### Maximum gap near the Fermi level and distance to the site's neighbours for a set of point defects in crystals that contain thallium

This table contains the maximum gap near the Fermi level and distance to the site's neighbours of 10 point defects in crystals that contain thallium. All values were obtained from calculations with r2SCAN in the unnamed code.

```
crystal    crystal structure                            defect  max. gap near the Fermi level (eV)  mean distance to neighbours (Å)
TlS                   I4/mcm        Pb-doped, cell of 32 atoms                               0.307                             3.30
GaTlTeSe                Ama2        As-doped, cell of 32 atoms                               0.682                             2.47
Tl3AsSe3                 R3m        Ge-doped, cell of 28 atoms                               0.881                             2.56
TlAgTe                  Pnma         I-doped, cell of 24 atoms                               0.905                             3.23
Tl3SbS3                  R3m         P-doped, cell of 28 atoms                               0.960                             2.50
Tl2O                       –  F-doped, sheet, cell of 36 atoms                               1.049                             2.67
ScTlS2              P6_3/mmc        Hg-doped, cell of 32 atoms                               1.065                             3.19
LuTlSe2                 R-3m                           7.14% P                               1.222                             2.76
NbTl3S4                I-43m                          8.33% Hg                               1.375                             2.97
LiInTl2F6              Fm-3m        Sn-doped, cell of 40 atoms                               2.850                             2.15
```

Of the crystals in the table, Pb-doped TlS has the largest distance to the site's neighbours (3.30 Å) and Sn-doped LiInTl2F6 the smallest (2.15 Å). The maximum gap near the Fermi level does not appear to follow the distance to the site's neighbours in any consistent way across this set of crystals. Among the 4 crystals that contain sulfur, the distance to the site's neighbours averages 2.99 Å, whereas the remaining crystals average 2.64 Å.